Calculated mean nearest-neighbour distance, surface energy and work function of films with (010) faces that contain phosphorus

So far I have finished 12 films with (010) faces that contain phosphorus. The table shows their mean nearest-neighbour distance, surface energy and work function, all calculated with PBEsol in the unnamed plane-wave code.

```
crystal         crystal structure    film  mean nearest-neighbour distance (Å)  surface energy (J/m²)  work function (eV)
AlBP2(010)                     Cm   8.3 Å                               2.0101                   0.85                5.05
Ni2AsP(010)                  C2/m   3.5 Å                               2.1901                   0.79                4.81
ZnP2(010)                  Pna2_1  10.2 Å                               2.2251                   1.20                4.77
WP2(010)                   Cmc2_1  22.3 Å                               2.2698                   1.72                4.95
Pd3P(010)                    Pnma   3.7 Å                               2.2866                   1.59                4.68
RuPSe(010)                 P2_1/c   8.9 Å                               2.3119                   1.41                4.76
Ga2InAsP2(010)               Imm2   6.0 Å                               2.4014                   0.86                5.14
TaNbP2(010)                    Pc  18.7 Å                               2.4854                   2.54                3.97
Nb4As3P(010)                   Cm   5.1 Å                               2.4908                   2.65                4.51
Nb2AsP(010)                  Imm2   5.1 Å                               2.4970                   2.79                4.42
Ta2As3P(010)                   Cm   6.7 Å                               2.5043                   1.92                4.64
Hf3P2(010)                   Pnma   7.1 Å                               2.5748                   2.27                3.83
```

As far as I can see, the work function tends to run against the surface energy: where the surface energy is higher, the work function is usually smaller. The trend fails for WP2(010) and ZnP2(010). WP2(010) leads in surface energy, 1.72 J/m² to 1.20 J/m², and yet its work function of 4.95 eV is larger than the 4.77 eV of ZnP2(010). For the 3 entries that contain niobium, I get a mean work function of 4.30 eV. The other crystals give a mean of 4.74 eV.